Here, 14 fluorine interstitials are listed with their maximum shift of a host atom and maximum gap near the Fermi level. Each value was computed with r2SCAN in VASP 6.6.1.

| crystal | crystal structure | defect | max. shift of a host atom (Å) | max. gap near the Fermi level (eV) |
|---|---|---|---|---|
| NaAuF4 | I4/mcm | F interstitial, cell of 25 atoms | 0.218 | 2.05 |
| BaIF | P4/nmm | F interstitial, cell of 25 atoms | 0.429 | 3.81 |
| La2O3 | P-3m1 | F interstitial, cell of 31 atoms | 0.152 | 4.44 |
| K2GeF6 | P-3m1 | F interstitial, cell of 28 atoms | 0.558 | 4.50 |
| TeO2 | P4_12_12 | F interstitial, cell of 25 atoms | 1.065 | 2.12 |
| CdHgSeS | R3m | F interstitial, cell of 29 atoms | 0.249 | 0.32 |
| Si7Ge | I-42m | F interstitial, cell of 33 atoms | 0.569 | 0.65 |
| SiC | P6_3mc | F interstitial, cell of 49 atoms | 0.098 | 2.23 |
| Zr3N4 | I-43d | F interstitial, cell of 29 atoms | 2.152 | 1.08 |
| Al8Sb4As3P | C2 | F interstitial, cell of 33 atoms | 0.352 | 1.52 |
| B2O3 | P3_121 | F interstitial, cell of 46 atoms | 0.724 | 5.55 |
| RbZn4As3 | P4/mmm | F interstitial, cell of 33 atoms | 0.578 | 0.29 |
| Ga3Sb2As | I-4m2 | F interstitial, cell of 31 atoms | 0.272 | 0.25 |
| WMoO6 | P4mm | F interstitial, cell of 33 atoms | 0.246 | 0.98 |

The table spans values of the maximum shift of a host atom from 0.098 Å to 2.152 Å. The top value is found for the F interstitial in Zr3N4. The bottom value is found for the F interstitial in SiC. Knowing the maximum shift of a host atom of a crystal in this table does not help much to guess its maximum gap near the Fermi level. The F interstitial in K2GeF6 and the F interstitial in Si7Ge have nearly the same maximum shift of a host atom, 0.558 Å and 0.569 Å. Their maximum gap near the Fermi level, however, is clearly different: 4.50 eV against 0.65 eV.